We calculated change in volume per atom, maximum atomic spin moment, distance to the site's neighbours and maximum gap near the Fermi level for 6 point defects in crystals that contain silicon with PBEsol, running the unnamed code. The values follow.

| crystal | crystal structure | defect | change in volume (%) | max. spin moment of an atom (μB) | mean distance to neighbours (Å) | max. gap near the Fermi level (eV) |
|---|---|---|---|---|---|---|
| LuScSi2O7 | C2 | N-doped, cell of 33 atoms | 0.5 | 0.460 | 1.702 | 3.425 |
| SiO2 | I-42d | 6.25% Fe | 0.1 | 2.881 | 1.766 | 2.267 |
| ZnSiO3 | Imm2 | 8.33% N | 0.8 | 0.453 | 1.806 | 1.789 |
| TiSi2O6 | C2 | Er-doped, cell of 36 atoms | 3.0 | 3.063 | 2.040 | 3.380 |
| SiC | wurtzite | 4.17% Au | 1.7 | 0.423 | 2.121 | 1.375 |
| SiS2 | I-42d | Bi-doped, cell of 48 atoms | 2.9 | 0.122 | 2.588 | 1.567 |

Er-doped TiSi2O6 has the largest change in volume per atom in the table, 3.0 %. The smallest belongs to SiO2 with 6.25% Fe, with 0.1 %. Broadly, change in volume per atom rises with distance to the site's neighbours. SiO2 with 6.25% Fe and N-doped LuScSi2O7 go against this tendency. The distance to the site's neighbours of SiO2 with 6.25% Fe is 1.766 Å and that of N-doped LuScSi2O7 is 1.702 Å, but the change in volume per atom of SiO2 with 6.25% Fe, 0.1 %, is smaller than that of N-doped LuScSi2O7, 0.5 %.